## Crystals that contain arsenic: density and volume per atom

Listed below are 10 crystals that contain arsenic, each with its density and volume per atom, all calculated with r2SCAN as implemented in VASP.

| crystal | density (g/cm³) | volume per atom (Å³) |
|---|---|---|
| Na2PdAs2 (Cmcm) | 4.43 | 22.678 |
| YSc2As3 (P4/mmm) | 5.06 | 22.071 |
| GaIn3Sb3As (Amm2) | 5.54 | 32.023 |
| Ga3In2Sb4As (Cm) | 5.55 | 29.936 |
| Ag3AsSe4 (I-42m) | 5.68 | 26.102 |
| ThSc3As4 (Pm-3m) | 6.03 | 22.965 |
| Ca2AuAs (Heusler) | 6.19 | 23.620 |
| Nb2AsP (Pmm2) | 7.16 | 16.923 |
| Zr2AlRh4As (R-3m) | 9.11 | 15.863 |
| ThAs (rock salt) | 9.38 | 27.165 |

The volume per atom ranges from 15.863 Å³ for Zr2AlRh4As to 32.023 Å³ for GaIn3Sb3As. Within this set of crystals, the volume per atom does not appear to depend on the density in any systematic way. For any crystal, dividing the mean atomic mass by the volume per atom yields the density. In units of u and Å³, the result is multiplied by 1.6605 to express it in g/cm³.